# Crystals that contain lutetium: maximum zone-centre phonon frequency without LO shift and band gap

This table holds calculated maximum zone-centre phonon frequency without LO shift and band gap for 9 crystals that contain lutetium. The method is PBE, and the program is Quantum ESPRESSO. The column with the mean atomic mass needs no calculation. The formula fixes it.

```
crystal             max. phonon at Γ, no LO shift (cm⁻¹)  mean atomic mass (u)  band gap (eV)
LuScAl2O6 (Fm-3m)                                  897.5                 36.99            1.8
LuAl2BiO6 (Fm-3m)                                  822.0                 53.39            2.4
Cs2LiLuCl6 (Fm-3m)                                 269.0                 66.04            5.4
LuTaO4 (Cmmm)                                      792.5                 69.99            2.7
LaLuO3 (P3m1)                                      517.4                 72.38            4.2
LuInN2 (P4/mmm)                                    455.8                 79.45            0.0
Lu2InN3 (Immm)                                     517.7                 84.46            1.5
LuAu (CsCl type)                                    82.4                185.97            0.0
LuHg (CsCl type)                                    80.1                187.78            0.0
```

The maximum zone-centre phonon frequency without LO shift ranges from 80.1 cm⁻¹ for LuHg up to 897.5 cm⁻¹ for LuScAl2O6. Crystals with a higher maximum zone-centre phonon frequency without LO shift mostly have a lower mean atomic mass. Cs2LiLuCl6 and Lu2InN3 are one counterexample. The maximum zone-centre phonon frequency without LO shift of Lu2InN3 (517.7 cm⁻¹) is higher than that of Cs2LiLuCl6 (269.0 cm⁻¹), but the mean atomic mass of Lu2InN3 (84.46 u) is higher than that of Cs2LiLuCl6 (66.04 u). The 4 crystals that contain oxygen have a mean maximum zone-centre phonon frequency without LO shift of 757.4 cm⁻¹. The others average 281.0 cm⁻¹.